**Young's modulus, mean nearest-neighbour distance, maximum zone-centre phonon frequency without LO shift and density for a set of crystals that contain palladium**

The table below lists the Young's modulus, mean nearest-neighbour distance, maximum zone-centre phonon frequency without LO shift and density of 7 crystals that contain palladium, calculated with EAM in LAMMPS.

| crystal | structure | Young's modulus (GPa) | mean nearest-neighbour distance (Å) | max. phonon at Γ, no LO shift (cm⁻¹) | density (g/cm³) |
|---|---|---|---|---|---|
| AlFeCu3Pd3 | P-4m2 | 102.02 | 2.660 | 278.4 | 9.0 |
| Co7Pd6Pt | P4/mmm | 173.76 | 2.632 | 257.6 | 11.3 |
| Fe2Pd3 | R-3m | 141.45 | 2.617 | 249.2 | 10.4 |
| Fe2CoNiPd2 | Amm2 | 138.03 | 2.575 | 259.0 | 9.7 |
| Fe2CoNi4Pd | C2/m | 155.64 | 2.549 | 302.2 | 9.1 |
| Fe3Co8Pd | P2/m | 131.20 | 2.506 | 295.9 | 8.9 |
| Ni5Pd | C2/m | 183.68 | 2.497 | 300.4 | 9.5 |

- Of the crystals in the table, Fe2CoNi4Pd has the highest maximum zone-centre phonon frequency without LO shift (302.2 cm⁻¹) and Fe2Pd3 the lowest (249.2 cm⁻¹).
- As a general tendency, rather than a rule, the crystals with a higher density are those with a lower maximum zone-centre phonon frequency without LO shift.
- The tendency does not hold for Fe2CoNi4Pd and Fe3Co8Pd. The density is 9.1 g/cm³ for Fe2CoNi4Pd and 8.9 g/cm³ for Fe3Co8Pd, but the maximum zone-centre phonon frequency without LO shift of Fe2CoNi4Pd, 302.2 cm⁻¹, is higher than the 295.9 cm⁻¹ of Fe3Co8Pd.